Here are surface energy, mean nearest-neighbour distance and work function for 12 films that contain copper. All values come from LDA calculations run in the unnamed code.

```
crystal,crystal structure,film,surface energy (J/m²),mean nearest-neighbour distance (Å),work function (eV)
Cu2SnS3(010),Cc,5.6 Å,0.6,2.243,5.2
CuRhF8(100),Imm2,6.2 Å,1.0,1.788,8.9
Cu2AgSn(010),P2_1/m,6.5 Å,1.1,2.603,4.8
SrLaCuO4(100),I4mm,5.7 Å,1.4,2.094,4.7
AlCu(010),C2/m,6.0 Å,1.5,2.445,4.9
Al6CuIrMo(100),I4mm,6.0 Å,1.6,2.472,4.6
NiCu2(110),fluorite,7.5 Å,1.7,2.297,5.2
Cu4Pt(10-11),R-3m,4.5 Å,2.1,2.403,5.1
Al2CoCu(010),Cmmm,9.8 Å,2.3,2.376,4.7
Cu3Pt(100),P2/m,8.4 Å,2.3,2.440,5.2
NiCu3(11-20),R-3m,7.4 Å,2.4,2.384,4.8
NiCu(110),P4/mmm,6.9 Å,2.5,2.395,5.2
```

The surface energy of NiCu(110) is highest in the table at 2.5 J/m², while that of Cu2SnS3(010) is lowest at 0.6 J/m². Surface energy and mean nearest-neighbour distance look unrelated in this set, at least as far as we can tell from the table. Mean surface energy: 2.2 J/m² for the 3 crystals that contain nickel, 1.5 J/m² for all others.